This table covers 10 crystals that contain silicon. For each of them it gives the volume per atom and formation energy. The values come from PBE calculations run in the unnamed code. Calculations of this kind leave open whether each crystal can be made. Some of the crystals exist only on paper.

\begin{tabular}{lrrr}
\hline
crystal & structure & volume per atom (Å³) & formation energy (eV/atom) \\
\hline
Si3GeO8 & Pmm2 & 8.460 & -2.313 \\
Zn4Si3GeN8 & P1 & 11.423 & -0.519 \\
ZrTiNb2Si4 & Pmm2 & 16.188 & -0.446 \\
HfTi2VSi4 & Pmm2 & 15.341 & -0.435 \\
Co2Ni2SiGe3 & Pm & 13.116 & -0.324 \\
Si5SnC6 & Pm & 11.379 & -0.023 \\
Si9Sn & I-4m2 & 21.778 & 0.062 \\
SiSn3 & R3m & 32.250 & 0.117 \\
SiGe3Sn4 & Cm & 31.220 & 0.150 \\
Si3Ge3Sn2C2 & R3m & 19.607 & 0.413 \\
\hline
\end{tabular}

The highest formation energy in the table belongs to Si3Ge3Sn2C2, with 0.413 eV/atom. The lowest belongs to Si3GeO8, with -2.313 eV/atom. Where the formation energy is higher, the volume per atom is mostly larger too. Compare Si5SnC6 with ZrTiNb2Si4. Si5SnC6 has the higher formation energy of the two, -0.023 eV/atom against -0.446 eV/atom. Its volume per atom is still smaller, 11.379 Å³ against 16.188 Å³. This pair is an exception. A further exception involves Si3Ge3Sn2C2 and SiSn3. The formation energy is 0.413 eV/atom for Si3Ge3Sn2C2 and 0.117 eV/atom for SiSn3. So Si3Ge3Sn2C2 has the higher formation energy. Its volume per atom of 19.607 Å³ is nevertheless smaller than the 32.250 Å³ of SiSn3. The 5 crystals that contain tin have a mean formation energy of 0.144 eV/atom. The others have a mean of -0.807 eV/atom.